Density, density of states near the Fermi level and volume per atom for crystals of space group I4/mmm

Calculated values of density, density of states near the Fermi level and volume per atom for 10 crystals of space group I4/mmm follow. Method: HSE06. Program: the unnamed code. The mean atomic mass requires no calculation beyond the formula.

```
crystal	mean atomic mass (u)	density (g/cm³)	DOS within 0.2 eV of the Fermi level (states/eV per atom)	volume per atom (Å³)
V7Ni	51.9	6.825	0.59	12.6
TaVGe	101.5	10.538	0.53	16.0
HfNb3N4	64.2	9.895	0.39	10.8
LaO2	57.0	7.008	0.32	13.5
Sc2Zn4FeGe2	61.4	5.862	0.32	17.4
NiCu3	62.3	8.991	0.29	11.5
LiAu8	175.9	17.093	0.24	17.1
Pt2W	191.3	20.726	0.22	15.3
Hf4CN3	96.0	13.512	0.21	11.8
La2BiO2	103.8	7.306	0.13	23.6
```

A higher density mostly goes with a higher mean atomic mass in this table. HfNb3N4 has a higher density than La2BiO2 (9.895 g/cm³ against 7.306 g/cm³). Its mean atomic mass is nevertheless lower: 64.2 u against 103.8 u. La2BiO2 has heavier atoms than HfNb3N4 and is still less dense. Its volume per atom is 23.6 Å³, that of HfNb3N4 10.8 Å³, and this settles it. Sc2Zn4FeGe2 sits at the bottom in density with 5.862 g/cm³. Pt2W sits at the top with 20.726 g/cm³.